# Calculated Fermi velocity, degree of spin polarisation near the Fermi level, maximum atomic spin moment and mean nearest-neighbour distance of crystals of the CsCl type

The table below lists the Fermi velocity, degree of spin polarisation near the Fermi level, maximum atomic spin moment and mean nearest-neighbour distance of 8 crystals of the CsCl type. All values were calculated with r2SCAN+rVV10 in VASP 6.6.1.

```
crystal	mean Fermi velocity (×10⁵ m/s)	degree of spin polarisation (%)	max. spin moment of an atom (μB)	mean nearest-neighbour distance (Å)
VPt	3.167	47.62	2.1	2.69
FeNi	3.182	78.00	3.1	2.45
FePd	3.475	72.86	3.3	2.62
TiAu	3.576	21.66	0.9	2.81
CoNi	3.632	74.47	2.0	2.41
TiCu	4.003	12.12	0.7	2.65
CoPt	4.578	77.30	2.2	2.61
MnAg	8.373	35.98	4.2	2.77
```

The largest mean nearest-neighbour distance in the table was found for TiAu (2.81 Å), the smallest for CoNi (2.41 Å). A tendency was apparent for the degree of spin polarisation near the Fermi level to be lower in crystals whose mean nearest-neighbour distance was larger. A comparison of MnAg and TiCu gave a contrary result: MnAg had a larger mean nearest-neighbour distance (2.77 Å, against 2.65 Å for TiCu), but its degree of spin polarisation near the Fermi level was higher (35.98 %, against 12.12 %).